# The Young's modulus, transverse speed of sound and elastic constant C13 of crystals of space group P-6m2

The table below lists the Young's modulus, transverse speed of sound and elastic constant C13 of 11 crystals of space group P-6m2, all calculated with PET-MAD-S 1.6 in UPET.

| crystal | Young's modulus (GPa) | transverse speed of sound (km/s) | C13 (GPa) |
|---|---|---|---|
| TiW2CN2 | 475.7 | 3.970 | 125.43 |
| Ta2VN3 | 558.8 | 4.350 | 107.21 |
| AlW6SiC4 | 298.7 | 2.881 | 217.14 |
| TaMo3As4 | 295.0 | 3.548 | 109.49 |
| ZrNbRuC | 194.9 | 2.937 | 146.68 |
| Ta2AsP | 259.9 | 2.990 | 123.85 |
| HfNb2VN4 | 436.3 | 4.351 | 97.66 |
| TiAl2Rh | 142.2 | 3.125 | 104.02 |
| TiTa2CN2 | 410.5 | 3.768 | 125.48 |
| TaNbRuC | 214.7 | 2.614 | 182.97 |
| W2SiGe | 350.6 | 3.357 | 152.66 |

Among all entries, the highest transverse speed of sound is found for HfNb2VN4 and the lowest transverse speed of sound for TaNbRuC, with values of 4.351 km/s and 2.614 km/s respectively. On the whole, the transverse speed of sound follows the Young's modulus, with crystals of higher Young's modulus mostly showing a higher transverse speed of sound. A counterexample is provided by AlW6SiC4, whose Young's modulus of 298.7 GPa is higher than the 142.2 GPa of TiAl2Rh, while its transverse speed of sound of 2.881 km/s is lower than that of TiAl2Rh, which is 3.125 km/s. Averaged over the 4 crystals that contain nitrogen, the transverse speed of sound is 4.110 km/s, compared with 3.065 km/s for the others.